## Table of mean nearest-neighbour distance, band gap and work function for films that contain indium

Calculations with PBEsol in the unnamed plane-wave code gave the mean nearest-neighbour distance, band gap and work function of the 19 films that contain indium listed here.

```
crystal               crystal structure                     film  mean nearest-neighbour distance (Å)  band gap (eV)  work function (eV)
La2GaIn(110)                     P4/mmm                    5.4 Å                                3.241           0.00               2.892
GaInN2(11-20)                      R-3m                    4.7 Å                                2.131           0.00               4.762
CrIn2TeO8(010)                     Cmmm                    6.9 Å                                1.957           0.00               6.243
InAgSn(010)                        Amm2                    3.5 Å                                2.790           0.00               4.086
In3Hg2Sn5Bi5(100)                     –   9 Å, Hg at the surface                                3.112           0.00               4.099
InAlN2(11-20)                      R-3m                    4.6 Å                                2.078           0.00               4.534
In5Bi2P3(100)                     I-4m2                    6.6 Å                                2.623           0.00               4.469
InS(010)                           Pnnm                   16.0 Å                                2.552           0.00               4.363
InCu4Ag2Sn(100)                       –   9 Å, In at the surface                                2.647           0.00               4.646
InSe(010)                          Pnnm                   11.1 Å                                2.709           0.00               4.426
Sc9In7Ag2Te18(10-10)                  –  11 Å, Ag at the surface                                2.825           0.00               3.942
GaIn3Te4(010)                       P-1                   20.9 Å                                2.961           0.00               4.106
Zr3AlIn2(110)                    P4/mmm                    6.5 Å                                2.994           0.00               3.867
Ga3InAu2(111)                         –  14 Å, In at the surface                                2.649           0.00               3.898
InSb(100)                         I-4m2                   14.5 Å                                2.979           0.00               4.344
La2InNi2(100)                    P4/mbm                   11.3 Å                                2.677           0.00               2.719
GaIn(110)                     CsCl type                   10.0 Å                                2.990           0.00               3.917
Ti2InNi2(100)                  P4_2/mnm                    6.8 Å                                2.457           0.00               4.015
InSn(010)                          C2/m                   11.8 Å                                3.168           0.00               3.893
```

Crystals with a larger work function tended to have a smaller mean nearest-neighbour distance. Not every crystal followed this tendency. In3Hg2Sn5Bi5(100), with a work function of 4.099 eV, had a larger work function than La2InNi2(100) (2.719 eV), yet its mean nearest-neighbour distance of 3.112 Å was larger than the 2.677 Å of La2InNi2(100).